# Calculated estimated Vickers hardness and Debye temperature for crystals that contain antimony

The estimated Vickers hardness and Debye temperature in this table come from PET-OMAD-S calculations in UPET and cover 13 crystals that contain antimony.

| crystal | structure | estimated Vickers hardness (GPa) | elastic Debye temperature (K) |
|---|---|---|---|
| GaInSb2 | R3m | 3 | 211.8 |
| AlIn2Sb3 | Imm2 | 3 | 215.0 |
| AlGa3In2Sb6 | P31m | 3 | 216.7 |
| Ga3InSb4 | Pmm2 | 4 | 221.5 |
| GaIn3Sb2AsP | Pmm2 | 3 | 222.6 |
| GaSb | R-3m | 4 | 222.7 |
| In4SbAsP2 | I-42m | 4 | 240.4 |
| Al4GaSb4As | Cm | 4 | 283.1 |
| Ga4SbAs2P | R3m | 5 | 302.3 |
| AlGa2SbAs2 | Pmn2_1 | 5 | 303.4 |
| Al4Sb2AsP | Cm | 5 | 332.5 |
| B4SbAs2P | Pmm2 | 15 | 603.8 |
| B5Sb2P3 | R3m | 14 | 619.3 |

Of all entries, B5Sb2P3 has the highest Debye temperature, at 619.3 K, and GaInSb2 has the lowest, at 211.8 K. I see a general tendency for a higher estimated Vickers hardness to go with a higher Debye temperature. One exception is Ga3InSb4: its estimated Vickers hardness is higher than that of GaIn3Sb2AsP (4 GPa against 3 GPa), yet its Debye temperature is lower (221.5 K against 222.6 K). For the crystals that contain indium, 6 in all, the Debye temperature averages 221.3 K. For the remaining ones it averages 381.0 K.